### Calculated change in volume per atom and distance to the site's neighbours for point defects in crystals that contain germanium

We calculated change in volume per atom and distance to the site's neighbours for 8 point defects in crystals that contain germanium. All values come from SevenNet-0 calculations carried out in SevenNet 0.13.0.

```
crystal	crystal structure	defect	change in volume (%)	mean distance to neighbours (Å)
HfGeSe	P4/nmm	Cl-doped, cell of 48 atoms	0.2	2.901
SiGe3	P3m1	25% Bi, −0.75% biaxial strain in the (0001) plane	5.6	2.863
Hf8Al3Ge	P422	Ga-doped, cell of 24 atoms	-0.4	2.804
LaAuGe	P6_3mc	12.5% Al	-0.3	2.558
Si2Ge3C	Imm2	6.67% Bi	3.4	2.409
Si6GeC	R3m	Ga-doped, cell of 32 atoms	0.3	2.307
Si3Ge2SnC2	P3m1	Al-doped, cell of 32 atoms	1.1	2.285
SiGe5N8	Pm	10% Sb	2.7	2.005
```

The distance to the site's neighbours and the change in volume per atom vary largely independently of one another across the table. Of the crystals in the table, 5 contain silicon. Their mean change in volume per atom is 2.6 %, against -0.2 % for the others. Among these crystals, SiGe3 with 25% Bi has the largest change in volume per atom, 5.6 %, and Ga-doped Hf8Al3Ge has the smallest, -0.4 %.